Table of work function and density of states near the Fermi level for films with (001) faces

Using VASP at the PBEsol level, the work function and density of states near the Fermi level were obtained for 11 films with (001) faces. They are listed below.

| crystal | crystal structure | film | work function (eV) | DOS within 0.2 eV of the Fermi level (states/eV per atom) |
|---|---|---|---|---|
| AlPt(001) | P2_13 | 9.8 Å | 4.6 | 0.3 |
| CoNiSiGe(001) | – | 9 Å, Co at the surface | 4.5 | 0.5 |
| LaYS2(001) | – | 11 Å, La at the surface | 2.1 | 0.5 |
| WC(001) | Cmcm | 8.9 Å | 4.7 | 0.6 |
| Pt2W5Si5Ge3(001) | – | 12 Å, Pt at the surface | 5.1 | 0.6 |
| In2W11(001) | – | 8 Å, In at the surface | 4.5 | 0.6 |
| CoCu3(001) | Cmcm | 7.0 Å | 4.7 | 0.9 |
| Ga4Ru3(001) | C2/m | 9.6 Å | 4.3 | 0.9 |
| In(001) | I-43d | 3.9 Å | 4.3 | 1.0 |
| CoNiCu(001) | – | 11 Å, Ni at the surface | 4.8 | 1.2 |
| Y(001) | fcc | 12.4 Å | 2.8 | 2.0 |

The density of states near the Fermi level and the work function appear unrelated for these crystals. The density of states near the Fermi level ranges from 0.3 states/eV per atom for AlPt(001) to 2.0 states/eV per atom for Y(001).